Computed mean nearest-neighbour distance, effective electron mass and formation energy across crystals of space group P1

Runs with r2SCAN in the unnamed plane-wave code give the mean nearest-neighbour distance, effective electron mass and formation energy of 11 crystals of space group P1 shown below. The calculations do not produce the mean atomic mass. The formula determines it.

| crystal | mean nearest-neighbour distance (Å) | mean atomic mass (u) | electron mass (mₑ) | formation energy (eV/atom) |
|---|---|---|---|---|
| Hf3TiSe8 | 2.6247 | 101 | 1.00 | -1.314 |
| AlGa4Sb3AsP | 2.4983 | 78 | 0.19 | -0.318 |
| AlGaIn2Se3S3 | 2.4599 | 66 | 0.08 | -0.746 |
| AlAgSiTeSe3 | 2.3988 | 75 | 0.24 | -0.545 |
| TaNbS5 | 2.3876 | 62 | 0.64 | -0.881 |
| ScAlCu2SeS3 | 2.3108 | 47 | 0.86 | -1.118 |
| Zr3HfO8 | 2.0664 | 48 | 1.54 | -3.743 |
| Ga3In2AsN4 | 2.0505 | 57 | 0.07 | -0.273 |
| Al2Ga2SiGeO10 | 1.7475 | 28 | 0.40 | -2.580 |
| B3PC6N2 | 1.5902 | 14 | 0.43 | 0.044 |
| Si3CO8 | 1.5140 | 19 | 0.58 | -2.446 |

Across the table, effective electron masses and formation energies mostly move in opposite directions. Exceptions exist, among them B3PC6N2 and AlGaIn2Se3S3. The effective electron mass of B3PC6N2 is larger (0.43 mₑ versus 0.08 mₑ), while its formation energy is higher (0.044 eV/atom versus -0.746 eV/atom). The mean effective electron mass is 0.18 mₑ for the 4 crystals that contain gallium and 0.76 mₑ for all others.